This table holds calculated values of the maximum shift of a host atom, outward shift of the neighbours and defect formation energy for 12 point defects in crystals that contain palladium. All calculations used PET-MAD-S 1.6 and were run in UPET 0.3.1.

| crystal | crystal structure | defect | max. shift of a host atom (Å) | mean outward shift of neighbours (Å) | defect formation energy (eV) |
|---|---|---|---|---|---|
| Ti3Pd3Pt2Si8 | Pm | Pt vacancy (11-fold site), cell of 31 atoms | 0.16 | -0.06 | 2.4 |
| CaNbPd6 | P4/mmm | Pd vacancy (next to 4 Nb and 8 Pd), cell of 31 atoms | 0.08 | -0.06 | 2.1 |
| ScPd7As2 | I4/mmm | As vacancy, cell of 29 atoms | 0.12 | -0.08 | 1.9 |
| CaPd2Si2 | I4/mmm | Si vacancy, cell of 24 atoms | 0.20 | 0.12 | 1.9 |
| Mg4Pd3 | R-3 | Pd-on-Mg antisite (next to 7 Mg and 7 Pd), cell of 28 atoms | 0.15 | -0.01 | 1.8 |
| PdPtGe2 | Pmn2_1 | Pt vacancy, cell of 31 atoms | 0.16 | -0.07 | 1.7 |
| Pd2Pt | P-3m1 | Pd vacancy (next to 9 Pd and 3 Pt), cell of 23 atoms | 0.06 | -0.03 | 1.3 |
| PdSe | NiAs type | Se-on-Pd antisite, cell of 36 atoms | 0.12 | 0.09 | 1.1 |
| Pd2Te3 | R-3 | Pd vacancy (8-fold site), cell of 39 atoms | 0.12 | -0.05 | 0.5 |
| Li4In2CdPd | R3m | Cd-on-Li antisite (site 2 of 4), cell of 32 atoms | 0.05 | 0.02 | 0.2 |
| PdPt | P4/mmm | Pd-on-Pt antisite, −0.5% biaxial strain in the (001) plane, cell of 32 atoms | 0.02 | 0.00 | -0.1 |
| Al3Pd4Si | R3 | Al-on-Si antisite, cell of 32 atoms | 0.05 | 0.02 | -0.8 |

The defect formation energy and the maximum shift of a host atom broadly follow each other in this table: where one is higher, the other is mostly larger. Against the tendency, the maximum shift of a host atom of the Pd vacancy in CaNbPd6 is smaller than that of the Pt vacancy in PdPtGe2 (0.08 Å against 0.16 Å), even though the Pd vacancy in CaNbPd6 has the higher defect formation energy (2.1 eV against 1.7 eV).

Keep in mind that these are neutral defects, and that their energies assume atoms are exchanged with the pure elements.